# Net spin moment per atom, degree of spin polarisation near the Fermi level and density of states near the Fermi level for a set of crystals that contain cobalt

Here we collect calculated net spin moment per atom, degree of spin polarisation near the Fermi level and density of states near the Fermi level for 6 crystals that contain cobalt. The calculations used r2SCAN and were run in VASP. All structures used here were first relaxed with rev-vdW-DF2. No calculation was needed for the mean atomic mass, since it follows from the formula.

| crystal | structure | mean atomic mass (u) | net moment per atom (μB) | degree of spin polarisation (%) | DOS within 0.2 eV of the Fermi level (states/eV per atom) |
|---|---|---|---|---|---|
| CrTl2Co3Se4 | P-4m2 | 95.34 | 0.84 | 18.3 | 0.8 |
| CoIrBi2O6 | P4mm | 76.51 | 0.36 | 70.7 | 0.4 |
| CoIrSb2O6 | P4mm | 59.07 | 0.38 | 68.9 | 0.5 |
| CoRuSb2O6 | P4mm | 49.95 | 0.36 | 60.9 | 0.5 |
| CoIrAs2O6 | P4mm | 49.70 | 0.35 | 18.0 | 0.3 |
| CoNiN2Cl2 | Amm2 | 36.09 | 0.22 | 2.8 | 0.5 |

The net spin moment per atom and the mean atomic mass tend to go together in this table: a larger net spin moment per atom usually comes with a higher mean atomic mass. The trend does not hold for CoIrSb2O6 and CoIrBi2O6. The net spin moment per atom is 0.38 μB for CoIrSb2O6 and 0.36 μB for CoIrBi2O6, while the mean atomic mass is 59.07 u and 76.51 u respectively, so the mean atomic mass of CoIrSb2O6 is lower. Looking at the net spin moment per atom column, the largest value is 0.84 μB for CrTl2Co3Se4 and the smallest is 0.22 μB for CoNiN2Cl2.